A table of sheets that contain sulfur with their electron affinity, ionisation energy and minimum direct gap

The table below lists the electron affinity, ionisation energy and minimum direct gap of 8 sheets that contain sulfur, all calculated with rVV10 in Quantum ESPRESSO. The crystal structures used here had been relaxed beforehand with PBE+D3(BJ).

\begin{tabular}{lrrrr}
\hline
crystal & form & electron affinity (eV) & ionisation energy (eV) & minimum direct gap (eV) \\
\hline
WS2 & single layer & 3.872 & 5.82 & 1.9 \\
PtS2 & single layer & 4.705 & 6.51 & 1.9 \\
MoS2 & 4 layers & 4.509 & 5.39 & 1.7 \\
SnS2 & parallel, S over S & 5.432 & 6.84 & 1.7 \\
HfSeS & single layer & 5.036 & 5.82 & 1.7 \\
WMoS4 & 2 layers & 4.325 & 5.48 & 1.6 \\
Mo2Se3S & 2 layers & 4.005 & 4.96 & 1.4 \\
Sb2S3 & 2 layers & 4.952 & 5.99 & 1.0 \\
\hline
\end{tabular}

Of all the crystals in the table, SnS2 has the highest ionisation energy, 6.84 eV, and Mo2Se3S the lowest, 4.96 eV. In most of the table, the ionisation energy grows with the electron affinity, so that a larger electron affinity tends to come with a higher ionisation energy. MoS2 and WS2 go against this. Although MoS2 has the larger electron affinity of the two (4.509 eV and 3.872 eV), its ionisation energy of 5.39 eV is lower than the 5.82 eV of WS2. Averaged over the 3 crystals that contain molybdenum, the ionisation energy is 5.28 eV, compared with 6.20 eV for the remaining crystals.